Calculated lattice parameter a, lattice parameter b and density of states near the Fermi level for crystals of space group P2/m that contain tin

Calculations with rev-vdW-DF2 in CP2K 2026.2 provide the lattice parameter a, lattice parameter b and density of states near the Fermi level of the 7 crystals of space group P2/m that contain tin compiled below.

| crystal | a (Å) | b (Å) | DOS within 0.2 eV of the Fermi level (states/eV per atom) |
|---|---|---|---|
| TiSnS4 | 5.60 | 3.567 | 0.193 |
| TaSnS4 | 5.65 | 3.565 | 0.396 |
| InCuAu2Sn4 | 5.52 | 4.463 | 0.428 |
| NbSnS4 | 5.64 | 3.580 | 0.448 |
| InAu2PdSn4 | 5.63 | 4.440 | 0.449 |
| InAgAu2Sn4 | 5.66 | 4.495 | 0.460 |
| WSnTe4 | 6.33 | 3.796 | 0.511 |

The lattice parameter a of WSnTe4, 6.33 Å, is the largest lattice parameter a in the set. At the other end lies InCuAu2Sn4, with 5.52 Å. A larger lattice parameter a generally goes with a higher density of states near the Fermi level in this set.

TaSnS4 and InAu2PdSn4 run counter to this trend. The lattice parameter a is 5.65 Å for TaSnS4 and 5.63 Å for InAu2PdSn4, whereas the density of states near the Fermi level is 0.396 states/eV per atom and 0.449 states/eV per atom, so that the density of states near the Fermi level of TaSnS4 is lower despite its larger lattice parameter a. Although the lattice parameter a of TiSnS4 (5.60 Å) is close to that of InAu2PdSn4 (5.63 Å), the density of states near the Fermi level is 0.193 states/eV per atom for TiSnS4 and 0.449 states/eV per atom for InAu2PdSn4.